# Table of band gaps: crystals of space group R-3m that contain carbon

This table collects 12 crystals of space group R-3m that contain carbon. Their band gaps were calculated with VASP 6.6.1 at the HSE06 level. The structures used here were relaxed beforehand with r2SCAN. Mean atomic masses are taken from the formulas and are not part of the calculated output.

```
crystal    mean atomic mass (u)  band gap (eV)
MgCN2                     16.08           5.05
CdCN2                     38.11           3.63
ZnCN2                     26.35           3.41
B4C                       11.05           2.55
Al2CO                     20.49           1.76
ScAlCO                    24.99           1.19
YAl2CNO                   30.81           0.99
TiMoC2                    41.96           0.00
Zr2V2C3N                  41.80           0.00
Zr2Mo2C3N                 53.05           0.00
Al2AsCNO                  28.48           0.00
Zr2Ti2C3N                 41.03           0.00
```

Averaged over the 3 crystals that contain zirconium, the band gap is 0.00 eV. For the remaining crystals it is 2.06 eV. The mean atomic mass mostly runs against the band gap: when the band gap is larger, the mean atomic mass is usually lower. The trend does not hold for CdCN2 and ScAlCO. CdCN2 has a larger band gap than ScAlCO (3.63 eV and 1.19 eV). Its mean atomic mass of 38.11 u is still higher than the 24.99 u of ScAlCO.